Calculations with TASK in VASP provided the band gap and effective electron mass of 6 crystals that contain sulfur, which are listed in the table below. Structural relaxation preceded these calculations and was performed with HSE06+D3. The mean atomic mass requires no calculation, since it is determined by the formula alone.

```
crystal,band gap (eV),electron mass (mₑ),mean atomic mass (u)
H4CSN2 (Pmc2_1),4.519,2.6,9.51
La2Te2S (R-3m),2.025,0.7,113.02
SnS2 (R-3m),2.332,0.6,60.94
HfS2 (CdI2 type),2.038,0.6,80.87
HfS3 (P2_1/m),1.908,0.6,68.67
PtS2 (CdI2 type),1.106,0.4,86.40
```

- For most pairs of crystals, the one with the larger effective electron mass also has the larger band gap.
- One counterexample is La2Te2S, whose effective electron mass of 0.7 mₑ is larger than that of SnS2 (0.6 mₑ). Its band gap of 2.025 eV is nevertheless smaller than the 2.332 eV found for SnS2.
- The largest effective electron mass in the table belongs to H4CSN2 (2.6 mₑ), the smallest to PtS2 (0.4 mₑ).